**Table of band gap, ionisation energy and electron affinity for films with (11-20) faces**

For 6 films with (11-20) faces, the band gap, ionisation energy and electron affinity were calculated with PBE+D3 using SIESTA, and the results are collected in the table below. Structural relaxation was carried out separately, using PBEsol, before the properties were calculated.

| crystal | crystal structure | film | band gap (eV) | ionisation energy (eV) | electron affinity (eV) |
|---|---|---|---|---|---|
| Zn5Se2S3(11-20) | R3m | 7.7 Å | 2.8 | 6.074 | 3.27 |
| In5BiSb4(11-20) | R3m | 7.0 Å | 0.2 | 4.341 | 4.18 |
| AlGa2AsP2(11-20) | P3m1 | 7.8 Å | 1.2 | 5.264 | 4.07 |
| Cd5Te4S(11-20) | R3m | 6.8 Å | 1.7 | 5.234 | 3.51 |
| Al4GaSb3P2(11-20) | R3m | 8.3 Å | 0.8 | 4.848 | 4.04 |
| Al3AsP2(11-20) | P3m1 | 9.8 Å | 0.9 | 5.373 | 4.51 |

The largest band gap in the table belongs to Zn5Se2S3(11-20), at 2.8 eV, and the smallest to In5BiSb4(11-20), at 0.2 eV. There is a broad tendency for a larger band gap to go with a higher ionisation energy. For Cd5Te4S(11-20) and Al3AsP2(11-20) the pattern is reversed: Cd5Te4S(11-20) has the larger band gap (1.7 eV vs 0.9 eV) but the lower ionisation energy (5.234 eV vs 5.373 eV).